**Calculated density of states near the Fermi level, longitudinal speed of sound, Debye temperature and Poisson's ratio, crystals that contain carbon**

The table lists density of states near the Fermi level, longitudinal speed of sound, Debye temperature and Poisson's ratio for 6 crystals that contain carbon. I calculated all values with PBEsol in Quantum ESPRESSO.

```
crystal,DOS within 0.2 eV of the Fermi level (states/eV per atom),longitudinal speed of sound (km/s),elastic Debye temperature (K),Poisson's ratio
Zr4CN3 (Pm-3m),0.298,8.22,698.6,0.233
Zr3TaC4 (Pm-3m),0.205,7.78,675.2,0.207
TiC (rock salt),0.149,10.18,940.6,0.215
Nb2AsC (P6_3/mmc),0.361,7.04,555.6,0.253
SiC (Imm2),0.129,11.11,977.2,0.222
Hf4CN3 (Pm-3m),0.265,6.21,536.3,0.230
```

Crystals with a higher density of states near the Fermi level mostly have a higher Poisson's ratio too. One exception: Zr3TaC4 has a higher density of states near the Fermi level than SiC, 0.205 states/eV per atom against 0.129 states/eV per atom, but its Poisson's ratio is lower, 0.207 against 0.222. The density of states near the Fermi level ranges from 0.129 states/eV per atom for SiC to 0.361 states/eV per atom for Nb2AsC.